Here we compare mean nearest-neighbour distance, density of states near the Fermi level and layer spacing for 7 sheets that contain tin. The values come from calculations with r2SCAN+rVV10, run in VASP 6.6.1.

| crystal | form | mean nearest-neighbour distance (Å) | DOS within 0.2 eV of the Fermi level (states/eV per atom) | layer spacing (Å) |
|---|---|---|---|---|
| Si4Ge2SnC3 | 2 layers | 2.025 | 0.15 | 15.943 |
| ReSnS4 | 2 layers | 2.301 | 0.39 | 8.129 |
| SnTeS | parallel, Te over Sn | 2.727 | 0.28 | 6.443 |
| ZrSnSe4 | 4 layers | 2.690 | 0.15 | 6.239 |
| MoSnSe2S2 | 2 layers | 2.487 | 0.29 | 6.062 |
| TiSnSeS3 | 2 layers | 2.496 | 0.11 | 5.976 |
| VSn2Se5S | 2 layers | 2.499 | 0.28 | 5.955 |

The highest density of states near the Fermi level belongs to ReSnS4 (0.39 states/eV per atom). The lowest density of states near the Fermi level belongs to TiSnSeS3 (0.11 states/eV per atom). Density of states near the Fermi level and layer spacing do not follow each other in any clear way in this set.